Density of states near the Fermi level, volume per atom, shear modulus and Poisson's ratio of crystals that contain silver

For this part of the report, 6 crystals that contain silver were calculated with vdW-DF-cx in SIESTA, and their density of states near the Fermi level, volume per atom, shear modulus and Poisson's ratio are given in the table.

```
crystal            DOS within 0.2 eV of the Fermi level (states/eV per atom)  volume per atom (Å³)  shear modulus (GPa)  Poisson's ratio
Li2InAg (F-43m)                                                          0.3                  17.7                22.06             0.31
Ni2AgSn (Heusler)                                                        0.6                  14.5                36.21             0.39
Zn2AgAu (Heusler)                                                        0.2                  15.3                40.03             0.38
LiYAgP2 (Pmmm)                                                           0.5                  17.2                30.63             0.33
Li2AgAu (Heusler)                                                        0.3                  15.0                22.93             0.32
Cd2AgAu (Heusler)                                                        0.2                  18.4                27.09             0.39
```

Crystals with a higher Poisson's ratio tended to have a higher shear modulus as well. The trend was broken by Cd2AgAu and Zn2AgAu: although the Poisson's ratio of Cd2AgAu (0.39) was higher than that of Zn2AgAu (0.38), its shear modulus (27.09 GPa) was lower than that of Zn2AgAu (40.03 GPa).